**Surface energy and work function of films with (100) faces that contain germanium**

The table below lists the surface energy and work function of 11 films with (100) faces that contain germanium, calculated with PBEsol in the unnamed plane-wave code.

```
crystal         crystal structure    film  surface energy (J/m²)  work function (eV)
Co5Si3Ge2(100)               C2/m  12.0 Å                    0.6               4.730
BaMgAgGe2(100)              I-4m2   9.0 Å                    0.9               3.404
NiPtGe(100)                  Pmmn   9.8 Å                    1.4               4.841
Y2Ni2Ge(100)                 Immm   4.1 Å                    1.5               3.369
NiPdGe2(100)               Pmn2_1   8.8 Å                    1.5               4.689
HfPtGe2(100)               Pmn2_1   5.7 Å                    1.5               4.446
NiPdGe(100)                Pmn2_1   3.9 Å                    1.6               4.816
HfTiSi3Ge(100)                 C2   8.6 Å                    1.8               4.113
TiVGe2(100)                  Imm2   9.5 Å                    1.8               4.016
V2CoRuGe2(100)             Pmn2_1   5.7 Å                    2.1               4.558
WGe2(100)                  I4/mmm  11.6 Å                    2.2               4.825
```

Across the table, the surface energy does not follow the work function in any obvious way. The work function ranges from 3.369 eV for Y2Ni2Ge(100) to 4.841 eV for NiPtGe(100).